### Sheets that contain sulfur: electron affinity, band gap and ionisation energy

This table gathers the electron affinity, band gap and ionisation energy of 10 sheets that contain sulfur, all computed at the PBE+D3(BJ) level with CP2K.

```
crystal	form	electron affinity (eV)	band gap (eV)	ionisation energy (eV)
MgAl2S4	2 layers	3.50	2.03	5.530
Ga2SeS	2 layers	3.91	1.72	5.636
In8Te2Se5S	single layer	4.32	1.50	5.813
GaS	2 layers	3.82	2.07	5.887
Bi2S3	2 layers	5.36	0.68	6.035
Sb2S3	single layer	4.76	1.37	6.130
Sn3Se2S4	2 layers	5.33	0.88	6.206
InS	parallel, S over a hollow	4.85	1.38	6.232
GeSnS4	2 layers	5.70	0.88	6.582
In2S3	parallel, S over a deeper S	5.99	0.83	6.820
```

The band gap ranges from 0.68 eV for Bi2S3 to 2.07 eV for GaS. A larger electron affinity usually goes along with a smaller band gap, although the pattern is not strict. The tendency does not hold everywhere. For GaS, the electron affinity is 3.82 eV, above the 3.50 eV of MgAl2S4, but the band gap of GaS, 2.07 eV, is larger than that of MgAl2S4, 2.03 eV.